We calculated the surface energy and mean nearest-neighbour distance of 10 films with (100) faces with MACE-MPA-0+D3(BJ). The calculations were run in MACE 0.3.16. The results are in the table.

| crystal | crystal structure | film | surface energy (J/m²) | mean nearest-neighbour distance (Å) |
|---|---|---|---|---|
| Cs3I2Br(100) | Cmmm | 6.3 Å | 0.226 | 3.7752 |
| Cd4HgTe5(100) | Imm2 | 4.7 Å | 0.291 | 2.7804 |
| LiTaO3(100) | Cmcm | 13.2 Å | 0.380 | 1.9071 |
| In5AsP4(100) | I-4m2 | 6.4 Å | 0.756 | 2.5387 |
| Sr2GaSbO6(100) | I4/m | 5.5 Å | 1.235 | 2.0206 |
| MgSnO2(100) | P4/nmm | 4.7 Å | 1.321 | 2.0153 |
| Sr2ZrHfO6(100) | I4/m | 11.5 Å | 1.415 | 2.1353 |
| AlIn2Cu3O6(100) | C2/m | 10.1 Å | 1.505 | 1.9034 |
| ZnGeN2(100) | Pna2_1 | 13.6 Å | 1.902 | 1.8849 |
| La2Si3N4O3(100) | P-42_1m | 11.7 Å | 2.404 | 1.7775 |

In most cases, a larger mean nearest-neighbour distance goes with a lower surface energy. There may be exceptions. An exception is Sr2ZrHfO6(100). Its mean nearest-neighbour distance is larger than that of LiTaO3(100), at 2.1353 Å against 1.9071 Å. Its surface energy is higher, though, at 1.415 J/m² against 0.380 J/m².